I ran HSE06@PBE calculations in GPAW on 15 single layers to get their electron affinity, ionisation energy and band gap. The table gives the results. The geometries come from an earlier relaxation with PBE.

```
crystal      electron affinity (eV)  ionisation energy (eV)  band gap (eV)
LuBiI6                          3.3                     7.1          3.838
GaSbTe3                         4.5                     5.0          0.450
HfIN                            3.6                     5.6          1.923
InAgI2                          3.2                     5.9          2.756
Bi2Sb2Se5S                      4.9                     5.9          1.061
In2S3                           5.6                     7.4          1.821
AlInCdTe4                       4.0                     4.9          0.848
Zr2SeS3                         4.9                     6.7          1.774
Ge2BrN                          3.9                     5.1          1.216
Re2WS6                          4.1                     5.1          0.974
GeAsSe                          3.6                     6.2          2.551
Si4Sn2As3P3                     3.6                     5.8          2.238
BaBiS2F                         4.4                     5.8          1.425
GeSnS4                          5.4                     7.1          1.745
CdI2                            3.6                     7.0          3.351
```

- In this set the band gap is smallest for GaSbTe3 (0.450 eV) and largest for LuBiI6 (3.838 eV).
- Where the ionisation energy is higher, the band gap tends to be larger too, with some exceptions.
- An exception I find is GeSnS4, whose ionisation energy (7.1 eV) is higher than that of InAgI2 (5.9 eV) while its band gap (1.745 eV) is smaller than that of InAgI2 (2.756 eV).
- I note that GeSnS4 and CdI2 share nearly the same ionisation energy (7.1 eV, 7.0 eV) but differ clearly in band gap (1.745 eV, 3.351 eV).
- The 4 crystals that contain iodine have a mean band gap of 2.967 eV, the others one of 1.464 eV.